This table gives calculated values of maximum instantaneous d-shell moment and maximum lasting d-shell moment for 15 crystals that contain germanium. The calculations were done with PBEsol+DMFT in w2dynamics. Note for beginners: the structures were not relaxed with the same method. That step was done beforehand with r2SCAN. DMFT describes the paramagnet at 600 K.

| crystal | max. instantaneous moment of a d shell (μB) | max. lasting moment of a d shell (μB) |
|---|---|---|
| Fe4SiGe3 (R3) | 1.801 | 0.7 |
| Fe4Co2SiGe (P-4m2) | 2.699 | 2.5 |
| Ta6NiGe2 (P-62m) | 1.098 | 0.0 |
| Mn2CdReGe2 (Cccm) | 3.353 | 3.1 |
| TaV2Ge6 (C222) | 1.917 | 0.3 |
| InNi4Ge3 (Im-3m) | 0.951 | 0.0 |
| TiNbSi2Ge2 (F222) | 1.717 | 0.1 |
| TaNb2Ge6 (C222) | 1.727 | 0.1 |
| HfTiGe (P4/nmm) | 1.642 | 0.2 |
| Ti2SiGe (P2_1/c) | 1.643 | 0.1 |
| CoSiGe (P4/nmm) | 1.297 | 0.0 |
| Mn3Cd2Re3Ge4 (Cmmm) | 3.346 | 3.1 |
| GaNi9Ge2 (P-3m1) | 1.010 | 0.1 |
| MoSiGe (P3_212) | 1.700 | 0.1 |
| RuGe (CsCl type) | 1.444 | 0.0 |

As a rule, crystals with a larger maximum lasting d-shell moment also have a larger maximum instantaneous d-shell moment, though there are exceptions. Compared with TiNbSi2Ge2, HfTiGe has the larger maximum lasting d-shell moment (0.2 μB against 0.1 μB), yet its maximum instantaneous d-shell moment of 1.642 μB is smaller than the 1.717 μB of TiNbSi2Ge2.

We see this again for GaNi9Ge2 and RuGe. Here GaNi9Ge2 has the larger maximum lasting d-shell moment, 0.1 μB compared with 0.0 μB for RuGe. Even so, its maximum instantaneous d-shell moment is smaller, at 1.010 μB as opposed to 1.444 μB. Of the crystals in the table, Mn2CdReGe2 has the largest maximum instantaneous d-shell moment, at 3.353 μB, and InNi4Ge3 has the smallest, at 0.951 μB.